**Calculated values of density, volume per atom and minimum optical phonon frequency for crystals of space group R-3m**

The table collects the calculated density, volume per atom and minimum optical phonon frequency of 9 crystals of space group R-3m, obtained with MACE-MPA-0 as implemented in MACE. It should be kept in mind that the mean atomic mass follows from the formula and is not a calculated result.

| crystal | density (g/cm³) | volume per atom (Å³) | min. optical phonon at Γ (cm⁻¹) | mean atomic mass (u) |
|---|---|---|---|---|
| TiSn3S8 | 4.0 | 22.920 | 53.30 | 55.0 |
| LaMgPO | 4.5 | 19.601 | 79.18 | 52.5 |
| Au3Pd3Sb2 | 12.8 | 18.720 | 30.11 | 144.2 |
| ZrHgN2 | 9.7 | 13.692 | −57.92 | 80.0 |
| ZrHfC2 | 9.4 | 12.904 | 151.87 | 73.4 |
| Zr2CO | 6.9 | 12.711 | 137.59 | 52.6 |
| Zr4HfO10 | 6.9 | 11.327 | 71.25 | 46.9 |
| Hf3V2N5 | 11.2 | 10.526 | 66.14 | 70.7 |
| MgCu4O5 | 6.2 | 9.555 | −166.00 | 35.8 |

The minimum optical phonon frequency is highest for ZrHfC2 (151.87 cm⁻¹) and lowest for MgCu4O5 (−166.00 cm⁻¹). For the crystals considered here, minimum optical phonon frequency and density vary largely independently of each other. A mean minimum optical phonon frequency of 96.42 cm⁻¹ is obtained for the 3 crystals that contain hafnium, and one of 12.71 cm⁻¹ for the rest. Imaginary frequencies are given as negative values in the table. Their presence shows that the structure is unstable in this form.